For 8 crystals of space group F-43m that contain oxygen we have calculated the mean nearest-neighbour distance, density and elastic constant C44 with AM05, using SIESTA 5.4.2, and the results are collected in the following table. One column stands apart: the mean atomic mass is fixed by the formula and is not a result of the calculations.

```
crystal	mean nearest-neighbour distance (Å)	density (g/cm³)	C44 (GPa)	mean atomic mass (u)
RbIO4	2.1169	3.023	4	46
CsLiCrO4	1.9268	3.161	15	37
CsLiMoO4	2.0348	3.318	17	43
CsLiWO4	2.0415	4.276	18	55
SnSiO4	1.6772	2.532	26	35
TiSiO4	1.6621	1.870	34	23
SiGeO4	1.6405	2.354	57	27
SiCO4	1.4118	2.117	85	17
```

The highest elastic constant C44 in the table belongs to SiCO4 (85 GPa), the lowest to RbIO4 (4 GPa). On the whole, the elastic constant C44 is lower where the mean nearest-neighbour distance is larger. This is a tendency, not a strict law. The tendency does not hold for CsLiWO4 and CsLiCrO4. Here the crystal with the larger mean nearest-neighbour distance, CsLiWO4 (2.0415 Å against 1.9268 Å), has the higher elastic constant C44: 18 GPa against 15 GPa. Along the series CsLiCrO4 15 GPa, CsLiMoO4 17 GPa, CsLiWO4 18 GPa, in which a single element moves down its group, the elastic constant C44 goes up with every step.